# Table of work function, density of states near the Fermi level and mean nearest-neighbour distance for films with (100) faces

The table lists the work function, density of states near the Fermi level and mean nearest-neighbour distance of 10 films with (100) faces, which we calculate with LDA in SIESTA.

\begin{tabular}{lrrrrr}
\hline
crystal & crystal structure & film & work function (eV) & DOS within 0.2 eV of the Fermi level (states/eV per atom) & mean nearest-neighbour distance (Å) \\
\hline
Ag3Sn(100) & Pmmn & 4.8 Å & 4.70 & 0.50 & 2.888 \\
InNiAg(100) & I4mm & 6.3 Å & 4.35 & 0.59 & 2.556 \\
TiMo(100) & Cmmm & 7.9 Å & 3.26 & 1.16 & 2.548 \\
TiSiGe(100) & Fdd2 & 3.7 Å & 3.95 & 0.66 & 2.480 \\
LiFeAs(100) & – & 8 Å, Li at the surface & 4.06 & 0.70 & 2.385 \\
TiTaNi2Si4(100) & – & 8 Å, Ta at the surface & 4.55 & 0.50 & 2.374 \\
NiSi(100) & – & 10 Å, Si at the surface & 4.84 & 0.43 & 2.254 \\
Ta3B2(100) & – & 9 Å, Ta at the surface & 4.06 & 0.53 & 2.160 \\
Co2PtRe3B3(100) & – & 8 Å, Pt at the surface & 5.56 & 0.70 & 2.142 \\
CoReB(100) & – & 8 Å, Co at the surface & 5.38 & 0.84 & 2.116 \\
\hline
\end{tabular}

No clear tendency connects density of states near the Fermi level and work function in the table. NiSi(100) gives the lowest density of states near the Fermi level we find in this table, 0.43 states/eV per atom, while TiMo(100) gives the highest density of states near the Fermi level, 1.16 states/eV per atom.